## Calculated mean nearest-neighbour distance and band gap for single layers that contain antimony

The mean nearest-neighbour distance and band gap shown here for 19 single layers that contain antimony come from PBE+D3(BJ) calculations run in the unnamed plane-wave code.

```
crystal,mean nearest-neighbour distance (Å),band gap (eV)
In2BiSb,3.04,0.000
CdPtSb3,2.78,0.000
GaSb3Te2Se4,2.78,0.279
Sb4Se3S3,2.73,0.558
ScSbTeSe2,2.80,0.610
InBi4SbTe9,3.03,0.658
BiSb3Te4Se2,2.98,0.719
BiSbSe3,2.86,0.725
BiSb3Te3Se3,2.93,0.748
BiSb5Te9,3.02,0.780
InBi2SbTe4S2,2.87,0.798
Sb2Se3,2.71,0.813
Bi2Sb2Te5S,2.93,0.833
Bi5SbTe8Se,3.05,0.847
Bi4Sb2Te9,3.05,0.864
Bi3SbTe3Se3,2.92,0.869
Bi3SbTe5Se,3.00,0.907
MgSbSe3,2.56,1.045
BiSbN2F2,2.09,1.829
```

For this set of crystals, band gap and mean nearest-neighbour distance vary without any clear connection.